# Density of states near the Fermi level and volume per atom of crystals that contain arsenic

Calculations with LDA in GPAW 26.7.0 gave the density of states near the Fermi level and volume per atom of 12 crystals that contain arsenic, which are collected in the table.

```
crystal,DOS within 0.2 eV of the Fermi level (states/eV per atom),volume per atom (Å³)
NbAs (rock salt),0.85,17.327
CdSiAs2 (P3m1),0.37,23.536
SnAs (rock salt),0.30,22.700
CaRu2As2 (I4/mmm),0.30,17.287
Li2CuAs (Heusler),0.30,12.598
AlSbAsN (P3m1),0.29,19.841
BaAuAs (P-6m2),0.26,26.091
LiAs (P4/mmm),0.25,15.348
In2AsN (P-4m2),0.16,20.392
InBAs2 (R3m),0.13,19.813
GaBAsP (P3m1),0.12,16.429
Ga3AsPN (P3m1),0.08,17.739
```

Among these crystals the density of states near the Fermi level is highest for NbAs (0.85 states/eV per atom) and lowest for Ga3AsPN (0.08 states/eV per atom). In this table the volume per atom and the density of states near the Fermi level show no clear relation.